Worked example: maximum gap near the Fermi level and maximum atomic spin moment of point defects in crystals that contain germanium

The table below lists the maximum gap near the Fermi level and maximum atomic spin moment of 11 point defects in crystals that contain germanium, all calculated with LAK in VASP. These calculations start from crystal structures that had been relaxed with another method, namely PBEsol.

| crystal | crystal structure | defect | max. gap near the Fermi level (eV) | max. spin moment of an atom (μB) |
|---|---|---|---|---|
| SiGeN2O | Cm | Ge vacancy, −2.25% biaxial strain in the (100) plane, cell of 29 atoms | 2.226 | 0.65 |
| GeSnO4 | Cmmm | Ge vacancy, cell of 23 atoms | 2.266 | 0.53 |
| Ge3Sn3N8 | R3 | C-doped, cell of 28 atoms | 1.467 | 0.43 |
| Si5GeN8 | I-4 | C-doped, cell of 28 atoms | 2.279 | 0.41 |
| Si3Ge3N8 | C2 | O-doped, cell of 28 atoms | 1.292 | 0.38 |
| MgZnGeO4 | Imma | Mg vacancy, cell of 27 atoms | 2.676 | 0.37 |
| LiTaGeO5 | C2/c | Ta-on-Ge antisite, cell of 32 atoms | 4.239 | 0.33 |
| MgGeO3 | R-3 | Mg vacancy, cell of 39 atoms | 4.592 | 0.31 |
| Ge2SeS | – | 25% Al, sheet | 0.400 | 0.24 |
| Si2GeN4 | Cc | Al-doped, cell of 28 atoms | 4.005 | 0.10 |
| Ge2SiN4 | Imma | Ge vacancy (4-fold site), cell of 27 atoms | 1.969 | 0.09 |

There is no clear link between the maximum gap near the Fermi level and the maximum atomic spin moment among these crystals.